Using SIESTA 5.4.2 with WC, we computed the band gaps of 7 crystals that contain lutetium, and the table reports the results. Relaxation of the crystal structures had been carried out earlier, with r2SCAN. The mean atomic mass is given for reference and follows from the formula, not from the calculations.

\begin{tabular}{lrrr}
\hline
crystal & structure & mean atomic mass (u) & band gap (eV) \\
\hline
LiLuRhSb & F-43m & 101.64 & 0.6 \\
LaLuBiP & R3m & 138.46 & 0.0 \\
LaLuY2O6 & Pm & 58.77 & 3.9 \\
La2Lu2Y2O9 & P3m1 & 63.30 & 3.5 \\
LaLuScAlO6 & R3 & 48.18 & 3.8 \\
LaLu2YO6 & P4/mmm & 67.38 & 1.2 \\
Ba2LuTaO6 & P4/mmm & 72.66 & 0.2 \\
\hline
\end{tabular}

The values of the band gap span a range between LaLuBiP, at 0.0 eV, and LaLuY2O6, at 3.9 eV. A larger band gap is mostly accompanied by a lower mean atomic mass in this set, though not in every case.

LiLuRhSb runs against this trend. Its band gap is larger than that of Ba2LuTaO6 (0.6 eV against 0.2 eV), yet its mean atomic mass is higher (101.64 u against 72.66 u). The 3 crystals that contain yttrium have a mean band gap of 2.9 eV, the others one of 1.1 eV.